**Densities of states near the Fermi level in a set of crystals that contain tantalum**

The densities of states near the Fermi level tabulated here were calculated for 18 crystals that contain tantalum. The calculations used PBE and were run in CP2K 2026.2. Prior to these calculations, all structures had been relaxed using PBE+D3(BJ). Mean atomic masses are included for reference. They are fixed by the composition and do not come from the calculations.

\begin{tabular}{lrr}
\hline
crystal & mean atomic mass (u) & DOS within 0.2 eV of the Fermi level (states/eV per atom) \\
\hline
TaTe2 (R-3m) & 145.38 & 0.625 \\
TaPtTe2Se2 (Pm) & 131.53 & 0.582 \\
HfTaTe2Se2 (Pm) & 128.76 & 0.446 \\
TaWSe4 (P-6m2) & 113.45 & 0.417 \\
TaSe2 (C2/m) & 112.96 & 0.415 \\
TaInSe4 (P2/m) & 101.94 & 0.231 \\
TaReSe2S2 (P-6m2) & 98.20 & 0.766 \\
TaNbPdSe6 (Cm) & 94.90 & 0.185 \\
TaMoI2N2 (P-6m2) & 93.12 & 0.695 \\
TaAlSe4 (P2/m) & 87.30 & 0.223 \\
HfTa2SeS5 (P3m1) & 86.63 & 0.427 \\
TaS2 (P6\_3/mmc) & 81.69 & 0.741 \\
TaMoSeS3 (P3m1) & 75.34 & 0.410 \\
Ta2SnS6 (C2/m) & 74.77 & 0.203 \\
TaNbS4 (P-6m2) & 67.02 & 0.798 \\
Ta2AsPS6 (Cm) & 66.02 & 0.498 \\
TaPC2 (P6\_3mc) & 58.99 & 0.697 \\
TaNbO4 (Cm) & 56.31 & 0.543 \\
\hline
\end{tabular}

The highest density of states near the Fermi level in the table belongs to TaNbS4 (0.798 states/eV per atom). The lowest density of states near the Fermi level belongs to TaNbPdSe6 (0.185 states/eV per atom). There is no evident trend linking the density of states near the Fermi level to the mean atomic mass across these entries. TaNbS4 and Ta2AsPS6 are practically level in mean atomic mass, with 67.02 u and 66.02 u, yet their density of states near the Fermi level differs clearly, being 0.798 states/eV per atom for the former and 0.498 states/eV per atom for the latter.

It should be borne in mind that some of these crystals exist only on paper, as calculations such as these cannot establish whether each can be made.